Crystals of space group Cm that contain carbon: mean nearest-neighbour distance and density of states near the Fermi level

Below are the mean nearest-neighbour distance and density of states near the Fermi level of 12 crystals of space group Cm that contain carbon. The values come from r2SCAN calculations done in VASP 6.6.1, not from measurement. No calculation was needed for the mean atomic mass, which is given by the formula.

<table>
<tr><th>crystal</th><th>mean nearest-neighbour distance (Å)</th><th>DOS within 0.2 eV of the Fermi level (states/eV per atom)</th><th>mean atomic mass (u)</th></tr>
<tr><td>Si3Pb5C2</td><td>2.355</td><td>0.35</td><td>114.43</td></tr>
<tr><td>Sn5C3</td><td>2.275</td><td>0.23</td><td>78.70</td></tr>
<tr><td>HfTa2NbC4</td><td>2.239</td><td>0.29</td><td>85.17</td></tr>
<tr><td>SiPb2C</td><td>2.234</td><td>0.34</td><td>113.62</td></tr>
<tr><td>TaNb2CO2</td><td>2.232</td><td>0.47</td><td>68.46</td></tr>
<tr><td>Si3Sn5C2</td><td>2.226</td><td>0.33</td><td>70.18</td></tr>
<tr><td>Si7C</td><td>2.141</td><td>0.07</td><td>26.08</td></tr>
<tr><td>Si3Ge5C2</td><td>2.078</td><td>0.06</td><td>47.14</td></tr>
<tr><td>Si2GeC</td><td>2.028</td><td>0.10</td><td>35.20</td></tr>
<tr><td>Si2GeSnC2</td><td>2.021</td><td>0.05</td><td>45.26</td></tr>
<tr><td>Si3GeSnC3</td><td>1.983</td><td>0.08</td><td>38.95</td></tr>
<tr><td>Si3GeC6</td><td>1.722</td><td>0.08</td><td>22.90</td></tr>
</table>

As a rule, the mean nearest-neighbour distance tends to be larger where the density of states near the Fermi level is higher. Compare TaNb2CO2 and Sn5C3: TaNb2CO2 has a higher density of states near the Fermi level, 0.47 states/eV per atom against 0.23 states/eV per atom, and still its mean nearest-neighbour distance of 2.232 Å is smaller than the 2.275 Å of Sn5C3. Splitting the table helps here: 5 crystals contain germanium, with a mean density of states near the Fermi level of 0.07 states/eV per atom, while the other crystals average 0.30 states/eV per atom. Of all entries, TaNb2CO2 has the highest density of states near the Fermi level (0.47 states/eV per atom), while Si2GeSnC2 has the lowest (0.05 states/eV per atom). Down one group (Si3Ge5C2 0.06 states/eV per atom, Si3Sn5C2 0.33 states/eV per atom, Si3Pb5C2 0.35 states/eV per atom), the density of states near the Fermi level increases without exception.